Each row of the table is one of 10 crystals that contain calcium. The columns hold Poisson's ratio and transverse speed of sound, and these were computed in MACE with MACE-MPA-0.

\begin{tabular}{lrr}
\hline
crystal & Poisson's ratio & transverse speed of sound (km/s) \\
\hline
Cs4CaPb3Br12 (Im-3m) & 0.315 & 1.4 \\
Ca3Cd8 (Im-3m) & 0.318 & 1.6 \\
CaZnCd2O4 (P-42m) & 0.392 & 2.0 \\
Ca3Cu8 (Im-3m) & 0.286 & 2.4 \\
KCa4AsO3 (P-6m2) & 0.321 & 2.5 \\
CaSO3 (Pnma) & 0.307 & 3.1 \\
Ca12SiSn3O4 (Im-3m) & 0.208 & 3.6 \\
Ca10ZnCdO12 (C2/m) & 0.263 & 3.9 \\
Ca2ZrHfO6 (P4/mmm) & 0.284 & 4.0 \\
Ca4SeO3 (Pm-3m) & 0.236 & 4.1 \\
\hline
\end{tabular}

Compare the columns for Poisson's ratio and transverse speed of sound. Where the Poisson's ratio is higher, the transverse speed of sound is mostly lower. Not every pair fits. Compare CaZnCd2O4 (Poisson's ratio 0.392, transverse speed of sound 2.0 km/s) with Cs4CaPb3Br12 (Poisson's ratio 0.315, transverse speed of sound 1.4 km/s). The Poisson's ratio is higher for CaZnCd2O4, and yet the transverse speed of sound is higher. A useful pair is Cs4CaPb3Br12 and KCa4AsO3. Their Poisson's ratio is almost equal (0.315 and 0.321), but the transverse speed of sound is 1.4 km/s for Cs4CaPb3Br12 and 2.5 km/s for KCa4AsO3.